Here is what I got for 13 films that contain tin. The table lists their band gap, surface energy and ionisation energy, all calculated with PBE in CP2K.

| crystal | crystal structure | film | band gap (eV) | surface energy (J/m²) | ionisation energy (eV) |
|---|---|---|---|---|---|
| Si2Ge2SnC(010) | Cm | 7.4 Å | 0.3 | 0.661 | 4.4 |
| Si3GeSnC3(11-20) | P3m1 | 6.8 Å | 0.4 | 0.807 | 4.6 |
| Sn4PbTe4Se(100) | I4mm | 4.5 Å | 1.0 | 0.147 | 4.7 |
| CdSnTe3(11-20) | R3m | 8.9 Å | 0.7 | 0.028 | 4.8 |
| Ge2SnTeSe2(11-20) | P3m1 | 6.2 Å | 0.6 | 0.306 | 4.8 |
| SnS(010) | Pnma | 8.0 Å | 1.0 | 0.366 | 5.0 |
| AgSnSe2(11-20) | R-3m | 8.1 Å | 0.3 | 0.317 | 5.1 |
| Si3SnC4(11-20) | R3m | 6.4 Å | 0.4 | 2.108 | 5.3 |
| Cs2SnI6(111) | Fm-3m | 7.0 Å | 0.6 | 0.050 | 5.8 |
| SnS2(110) | I-42d | 15.2 Å | 1.4 | 0.489 | 6.6 |
| HfSnO4(010) | Cmmm | 6.9 Å | 2.4 | 0.988 | 7.6 |
| RbTlSnF6(11-20) | P3m1 | 9.3 Å | 4.8 | 0.217 | 7.9 |
| GeSnO4(100) | P-42_1m | 7.0 Å | 1.7 | 0.858 | 8.0 |

Of all the entries, GeSnO4(100) comes out with the highest ionisation energy (8.0 eV), while the lowest ionisation energy belongs to Si2Ge2SnC(010) (4.4 eV). The ionisation energy and the band gap follow each other fairly well: a higher ionisation energy mostly means a larger band gap, with some exceptions.

One case that doesn't fit is Si3SnC4(11-20) compared with Sn4PbTe4Se(100). The ionisation energy of Si3SnC4(11-20) is 5.3 eV and that of Sn4PbTe4Se(100) is 4.7 eV, but the band gap of Si3SnC4(11-20) (0.4 eV) is smaller than the 1.0 eV of Sn4PbTe4Se(100). The ionisation energy of RbTlSnF6(11-20) (7.9 eV) is very close to that of GeSnO4(100) (8.0 eV). Their band gap is not: I get 4.8 eV and 1.7 eV.